# Crystals of space group P2_1/m, calculated band gap, density and mean nearest-neighbour distance

Listed below are 7 crystals of space group P2_1/m with their band gap, density and mean nearest-neighbour distance, as computed with r2SCAN+D3(BJ) in the unnamed plane-wave code. Unlike the other columns, the mean atomic mass is obtained directly from the formula and not from the calculations.

| crystal | band gap (eV) | mean atomic mass (u) | density (g/cm³) | mean nearest-neighbour distance (Å) |
|---|---|---|---|---|
| V2O5 | 1.81 | 25.98 | 3.8 | 1.69 |
| Sc2Si2O7 | 5.17 | 23.46 | 3.5 | 1.69 |
| HfSe3 | 0.53 | 103.85 | 7.3 | 2.53 |
| Ag2CO3 | 0.83 | 45.96 | 6.3 | 1.60 |
| SnH9C3Br | 4.89 | 17.41 | 2.4 | 1.27 |
| HfNbCN | 0.00 | 74.35 | 10.8 | 2.22 |
| CdSnO2 | 0.72 | 65.78 | 6.5 | 2.11 |

Where the density is higher, the band gap is mostly smaller. Sc2Si2O7 departs from this tendency: its density is higher than that of SnH9C3Br (3.5 g/cm³ against 2.4 g/cm³), yet its band gap is larger (5.17 eV against 4.89 eV).